A table of calculated volume per atom and density for crystals that contain boron

For 19 crystals that contain boron, the volume per atom and density were computed at the PET-MAD-S 1.6 level with UPET. The values are given in the table. The mean atomic mass in the table was obtained directly from the formula and not from the calculations.

```
crystal	structure	mean atomic mass (u)	volume per atom (Å³)	density (g/cm³)
CuBC4N4	P-43m	17.84	15.632	1.895
Ca3BBr3N2	R32	44.31	24.869	2.958
Al2B3As2P3	Imm2	32.92	15.700	3.481
Al4GaBN6	Cm	22.71	9.803	3.847
Y3Al2BN6	P3m1	34.63	13.696	4.198
AlInB6As4P4	P1	39.39	15.042	4.348
Al3Ga2BN6	Cm	26.27	9.937	4.390
Sc4AlGa2BN8	P1	29.32	10.807	4.505
Y2Sc2BN5	I4/mmm	34.86	12.421	4.660
B2AsN	R3m	27.64	9.782	4.691
Al2Ga3BN6	P3m1	29.83	10.175	4.869
AlBSb2	P-4m2	70.33	23.519	4.965
AlB6Sb3N4	Cm	36.65	12.187	4.994
Ga4BSb3As2	R3m	80.48	24.195	5.524
PbBIF4	F-43m	60.13	17.192	5.808
CdGeB4	Pmmm	38.05	10.853	5.821
Cd3Sn3B2C2	P-6m2	73.90	17.698	6.934
LaCo2B2	I4/mmm	55.68	13.106	7.054
W4BS	I-4m2	129.71	14.148	15.224
```

The highest density in the table was found for W4BS, at 15.224 g/cm³, and the lowest for CuBC4N4, at 1.895 g/cm³. A higher density was, as a rule, accompanied by a higher mean atomic mass. Against this tendency, the density of B2AsN (4.691 g/cm³) exceeded that of Ca3BBr3N2 (2.958 g/cm³), while the mean atomic mass of B2AsN, at 27.64 u, was lower than that of Ca3BBr3N2, at 44.31 u. Ca3BBr3N2 had heavier atoms than B2AsN but was nevertheless less dense. The reason was the volume per atom, which was 24.869 Å³ for Ca3BBr3N2 and 9.782 Å³ for B2AsN. Density being mean atomic mass over volume per atom, the larger volume outweighed the heavier atoms. The mean density was 4.101 g/cm³ among the 10 crystals that contain nitrogen and 6.573 g/cm³ among the others. It should be kept in mind that such calculations did not determine whether each of these crystals can be made, as some are purely hypothetical.